**Band gap and electron affinity of films with (110) faces**

For 6 films with (110) faces, the table gives the band gap and electron affinity as calculated with r2SCAN in VASP. The crystal structures were relaxed beforehand with PBEsol, a different method from the one used for these values.

```
crystal,crystal structure,film,band gap (eV),electron affinity (eV)
Si3SeO5(110),–,"11 Å, Se at the surface",3.008,3.8
ZrSiO4(110),–,"9 Å, O at the surface",4.818,3.4
GaP(110),zinc blende,11.5 Å,1.379,4.2
MgSiN2(110),I-42d,9.8 Å,3.141,2.4
MgCdS2(110),P4/mmm,15.9 Å,0.791,4.2
NaBr(110),rock salt,12.6 Å,4.483,1.8
```

On the whole, the band gap is smaller where the electron affinity is larger. ZrSiO4(110) goes against this tendency. Its electron affinity is larger than that of MgSiN2(110) (3.4 eV against 2.4 eV), yet its band gap, 4.818 eV, is larger than the 3.141 eV of MgSiN2(110).